## Calculated mean nearest-neighbour distance, effective electron mass and band gap of crystals that contain oxygen

The table below lists the mean nearest-neighbour distance, effective electron mass and band gap of 13 crystals that contain oxygen, which I calculated with WC in SIESTA.

```
crystal           structure  mean nearest-neighbour distance (Å)  electron mass (mₑ)  band gap (eV)
MgZnCd2O4                Pm                                 2.03                 0.1           0.55
KBiO2                  R-3m                                 2.52                 0.3           0.89
InAsO4               I4_1/a                                 1.83                 0.2           1.00
KNbO3      cubic perovskite                                 2.16                 0.4           1.40
SnSiO4             I4_1/amd                                 1.72                 0.3           1.76
KNaNb2O6                 R3                                 2.07                 0.6           1.89
ScGaIn2O6                R3                                 2.05                 0.3           2.17
Ba2SrCaO8              Immm                                 1.86                 0.6           2.56
ScAlIn2O6                R3                                 2.00                 0.3           2.66
GaInBi2O6                R3                                 2.10                 1.1           2.90
HfPbO2F2                R3m                                 2.17                 0.5           3.28
Na2SiO3              Cmc2_1                                 1.86                 0.5           3.95
SiO2                   Ima2                                 1.63                 1.3           6.53
```

Where the band gap is larger, the effective electron mass is mostly larger as well. Not every pair fits. For ScAlIn2O6 and KNaNb2O6 the band gap is 2.66 eV and 1.89 eV, the effective electron mass 0.3 mₑ and 0.6 mₑ, so ScAlIn2O6 has the smaller effective electron mass in spite of its larger band gap. The 3 crystals that contain silicon have a mean band gap of 4.08 eV, the others one of 1.93 eV. As a rule, the band gaps I get from WC are smaller than those measured. These calculations do not tell me whether all of these crystals can be made, and some of them exist only on paper.